The following table contains volume per atom and density for 11 crystals that contain niobium. The values were calculated with the unnamed plane-wave code at the PBE level. No calculation is required for the mean atomic mass, which is determined by the formula.

| crystal | structure | mean atomic mass (u) | volume per atom (Å³) | density (g/cm³) |
|---|---|---|---|---|
| NbAgH3O | P-1 | 37 | 11.843 | 5.14 |
| YNbBe2SiGe | P3m1 | 50 | 15.313 | 5.43 |
| Nb2CN | R-3m | 53 | 11.132 | 7.90 |
| NbN | rock salt | 53 | 10.802 | 8.22 |
| NbN | zinc blende | 53 | 13.516 | 6.57 |
| Zr2TiNbSi4 | Pmmm | 54 | 16.685 | 5.42 |
| ZrNb2Ru2N5 | Imm2 | 55 | 10.626 | 8.58 |
| Ta2Nb5VN8 | P3m1 | 62 | 12.889 | 7.97 |
| HfNbN2 | Pmmn | 75 | 11.238 | 11.06 |
| HfNbN2 | C2/m | 75 | 11.243 | 11.05 |
| NbVSe4 | Pmma | 77 | 37.332 | 3.41 |

Crystals with a higher density tend to have a smaller volume per atom. This tendency is not followed by YNbBe2SiGe and NbAgH3O. Although YNbBe2SiGe has the higher density (5.43 g/cm³ against 5.14 g/cm³), its volume per atom is larger (15.313 Å³ against 11.843 Å³). YNbBe2SiGe is the denser of the two, although its volume per atom is larger. This is explained by its heavier atoms: the mean atomic mass is 50 u for YNbBe2SiGe against 37 u for NbAgH3O. Since density is the mean atomic mass divided by the volume per atom, the heavier atoms outweigh the larger volume. The largest volume per atom in the table is found for NbVSe4 (37.332 Å³), the smallest for ZrNb2Ru2N5 (10.626 Å³). The 7 crystals that contain nitrogen have a mean volume per atom of 11.635 Å³, the others one of 20.293 Å³.

Measured volumes are usually slightly smaller than those from PBE, and the calculated densities are thus slightly too low. Whether each of these crystals can actually be made is not shown by such calculations, and some are known only on paper.